The data cover 6 films with (10-10) faces that contain phosphorus. For each one the table gives the ionisation energy, minimum direct gap and surface energy. We calculated them with PBE, using CP2K.

| crystal | crystal structure | film | ionisation energy (eV) | minimum direct gap (eV) | surface energy (J/m²) |
|---|---|---|---|---|---|
| B6As2PN3(10-10) | P31m | 13.4 Å | 4.17 | 0.556 | -1.047 |
| NaSrP(10-10) | P-62m | 20.0 Å | 2.63 | 0.626 | 0.677 |
| InP(10-10) | wurtzite | 10.8 Å | 5.30 | 0.957 | 0.516 |
| GaIn5P6(10-10) | P31m | 12.5 Å | 5.33 | 1.189 | 0.543 |
| GaP(10-10) | wurtzite | 13.4 Å | 5.23 | 1.516 | 0.657 |
| AlP(10-10) | wurtzite | 16.8 Å | 5.92 | 2.058 | 0.823 |

In most cases, the surface energy is higher where the minimum direct gap is larger. This is a tendency, not a rule. Compare GaIn5P6(10-10) and NaSrP(10-10). GaIn5P6(10-10) has the larger minimum direct gap, 1.189 eV against 0.626 eV. But its surface energy is lower, 0.543 J/m² against 0.677 J/m². The highest surface energy belongs to AlP(10-10) (0.823 J/m²). The lowest surface energy belongs to B6As2PN3(10-10) (-1.047 J/m²).